### Point defects in crystals that contain iron: maximum atomic spin moment and density of states near the Fermi level

These are calculated values, not measured ones: maximum atomic spin moment and density of states near the Fermi level for 7 point defects in crystals that contain iron, computed with PBEsol using GPAW 26.7.0. The crystal structures were relaxed with PBE beforehand, and these calculations use those geometries.

| crystal | crystal structure | defect | max. spin moment of an atom (μB) | DOS within 0.4 eV of the Fermi level (states/eV per atom) |
|---|---|---|---|---|
| FeCo | R-3m | Fe-on-Co antisite, cell of 32 atoms | 2.44 | 1.3 |
| Fe3Re | P6_3/mmc | 25% Ti | 0.53 | 1.2 |
| Fe | bcc | 6.25% Li | 2.28 | 1.0 |
| FeRh | CsCl type | 25% Mn | 3.52 | 0.9 |
| LuFe2 | cubic Laves | 12.5% Sc | 1.78 | 0.9 |
| Fe7Co | Im-3m | Au-doped, cell of 32 atoms | 2.45 | 0.8 |
| FeSi2 | P4/mmm | B interstitial, cell of 25 atoms | 0.00 | 0.4 |

For this set, knowing the maximum atomic spin moment tells you little about the density of states near the Fermi level. The extremes of the density of states near the Fermi level are the Fe-on-Co antisite in FeCo at 1.3 states/eV per atom and the B interstitial in FeSi2 at 0.4 states/eV per atom.